A comparison of maximum zone-centre phonon frequency without LO shift, formation energy and mean nearest-neighbour distance across crystals of space group C2/m

The following table gives calculated values of maximum zone-centre phonon frequency without LO shift, formation energy and mean nearest-neighbour distance for 10 crystals of space group C2/m. All values were obtained with r2SCAN in the unnamed code.

| crystal | max. phonon at Γ, no LO shift (cm⁻¹) | formation energy (eV/atom) | mean nearest-neighbour distance (Å) |
|---|---|---|---|
| Y2Si2O7 | 1082.21 | -3.513 | 1.74 |
| HfMoO5 | 978.10 | -2.743 | 1.87 |
| ZrTiO4 | 851.98 | -3.469 | 1.91 |
| SrW2O6 | 778.38 | -2.561 | 1.97 |
| AlIn2Cu3O6 | 707.07 | -1.617 | 1.90 |
| Sc5In2N7 | 634.23 | -1.523 | 2.23 |
| SnPb3S4 | 233.68 | -0.619 | 2.94 |
| SnPb3Se4 | 143.66 | -0.611 | 3.05 |
| SnPb3Te4 | 106.91 | -0.447 | 3.22 |
| In3Sn | 103.43 | 0.055 | 3.27 |

Y2Si2O7 stands at the upper end of the range, with a maximum zone-centre phonon frequency without LO shift of 1082.21 cm⁻¹, and In3Sn at the lower end, with 103.43 cm⁻¹. The table shows a broad inverse tendency: where the formation energy is higher, the maximum zone-centre phonon frequency without LO shift is usually lower. HfMoO5 departs from this trend. Its formation energy is higher than that of ZrTiO4 (-2.743 eV/atom against -3.469 eV/atom), yet its maximum zone-centre phonon frequency without LO shift is higher (978.10 cm⁻¹ against 851.98 cm⁻¹). In the series SnPb3S4 233.68 cm⁻¹, SnPb3Se4 143.66 cm⁻¹, SnPb3Te4 106.91 cm⁻¹, a single element is replaced by the next one down its group, and the maximum zone-centre phonon frequency without LO shift falls at each step. The 4 crystals that contain tin have a mean maximum zone-centre phonon frequency without LO shift of 146.92 cm⁻¹, compared with 838.66 cm⁻¹ for the remainder.